The table below lists elastic constant C13, shear modulus and mean nearest-neighbour distance for 6 crystals that contain indium. All values were calculated with MACE-MPA-0+D3(BJ) in MACE 0.3.16.

| crystal | C13 (GPa) | shear modulus (GPa) | mean nearest-neighbour distance (Å) |
|---|---|---|---|
| Y2GaInO6 (P-6m2) | 131.14 | 63 | 2.07 |
| Zn2GaIn3O8 (R-3m) | 99.39 | 60 | 2.05 |
| InAgPt3O8 (R3m) | 80.70 | 30 | 2.07 |
| Na2InAgO2 (I4mm) | 29.33 | 8 | 2.13 |
| AlInTe2 (P-6m2) | 12.95 | 13 | 2.71 |
| GaIn3Te2SeS (P3m1) | 11.92 | 11 | 2.66 |

In most cases, a larger mean nearest-neighbour distance goes with a lower elastic constant C13. Compare Y2GaInO6 and Zn2GaIn3O8. Mean nearest-neighbour distance: 2.07 Å and 2.05 Å. Elastic constant C13: 131.14 GPa and 99.39 GPa. So Y2GaInO6 has the larger mean nearest-neighbour distance but the higher elastic constant C13.